Below are 20 nitrogen vacancies. We calculated their maximum shift of a host atom and outward shift of the neighbours with MACE-MPA-0, using MACE 0.3.16.

\begin{tabular}{lrrrr}
\hline
crystal & crystal structure & defect & max. shift of a host atom (Å) & mean outward shift of neighbours (Å) \\
\hline
NbN & WC type & N vacancy, cell of 35 atoms & 0.02 & 0.0 \\
Zr2TiN3 & P-3m1 & N vacancy (next to 6 Zr), cell of 23 atoms & 0.02 & 0.0 \\
Ta2W2CN3 & Cmm2 & N vacancy (next to 4 Ta and 2 W), cell of 31 atoms & 0.03 & 0.0 \\
Sc3AlN & Pm-3m & N vacancy, cell of 39 atoms & 0.05 & 0.0 \\
ZrN & rock salt & N vacancy, cell of 31 atoms & 0.05 & 0.0 \\
Hf2Ti6CN7 & I4/mmm & N vacancy (site 2 of 3), cell of 31 atoms & 0.05 & 0.0 \\
GaAl3N4 & R-3m & N vacancy (next to 6 Al), cell of 31 atoms & 0.07 & 0.1 \\
Si3Ge2SnN8 & Pm & N vacancy (site 8 of 8), cell of 27 atoms & 0.08 & 0.0 \\
ZrHf3Nb4N8 & P-6m2 & N vacancy (next to 3 Hf and 3 Nb), cell of 31 atoms & 0.09 & 0.0 \\
AlGa5N6 & Cm & N vacancy (site 2 of 6), cell of 23 atoms & 0.09 & -0.1 \\
Sc2GaIn2N5 & Cm & N vacancy (site 2 of 5), cell of 29 atoms & 0.13 & 0.0 \\
YSc2In2N5 & C2/m & N vacancy (next to 3 In, 1 Sc and 2 Y), cell of 29 atoms & 0.13 & 0.0 \\
YSc3AlN5 & Cm & N vacancy (next to 4 Sc and 2 Y), cell of 49 atoms & 0.16 & 0.1 \\
Sn3N4 & P31c & N vacancy (site 2 of 4), cell of 27 atoms & 0.19 & -0.2 \\
Ge3Sn3N8 & R3 & N vacancy (next to 3 Sn), cell of 27 atoms & 0.24 & -0.2 \\
SiGe3Sn2N8 & R-3m & N vacancy (next to 2 Ge, 1 Si and 1 Sn), cell of 27 atoms & 0.26 & 0.1 \\
Al3Ga2InN6 & P1 & N vacancy (site 4 of 6), cell of 35 atoms & 0.29 & -0.1 \\
AlBN2 & Pmc2\_1 & N vacancy (next to 2 Al and 2 B), cell of 63 atoms & 0.35 & 0.1 \\
AlIn2N3 & P3m1 & N vacancy (site 6 of 6), cell of 35 atoms & 0.46 & 0.0 \\
AlB2PN2 & Imm2 & N vacancy (next to 4 B), cell of 29 atoms & 0.51 & 0.5 \\
\hline
\end{tabular}

Split the table into two groups. The 8 crystals that contain aluminium have a mean maximum shift of a host atom of 0.25 Å. The rest have a mean of 0.11 Å. In this table, outward shift of the neighbours and maximum shift of a host atom show no clear relation.